**Results for crystals of space group Fmmm: mean nearest-neighbour distance and density of states near the Fermi level**

This section reports mean nearest-neighbour distance and density of states near the Fermi level of 7 crystals of space group Fmmm, computed with LAK in VASP.

| crystal | mean nearest-neighbour distance (Å) | DOS within 0.2 eV of the Fermi level (states/eV per atom) |
|---|---|---|
| VW2Si6 | 2.5838 | 0.29 |
| Ta2VSi6 | 2.6140 | 0.31 |
| GeSn | 2.7605 | 0.37 |
| W2Mo | 2.7547 | 0.40 |
| W4Mo3 | 2.7658 | 0.44 |
| TaW2 | 2.7434 | 0.47 |
| WMo6 | 2.7685 | 0.50 |

In this table the mean nearest-neighbour distance is largest for WMo6 and smallest for VW2Si6, with values of 2.7685 Å and 2.5838 Å. A larger mean nearest-neighbour distance mostly goes with a higher density of states near the Fermi level in this set. The tendency does not hold for GeSn compared with TaW2. With a larger mean nearest-neighbour distance (2.7605 Å, against 2.7434 Å for TaW2), GeSn has a lower density of states near the Fermi level, 0.37 states/eV per atom against 0.47 states/eV per atom.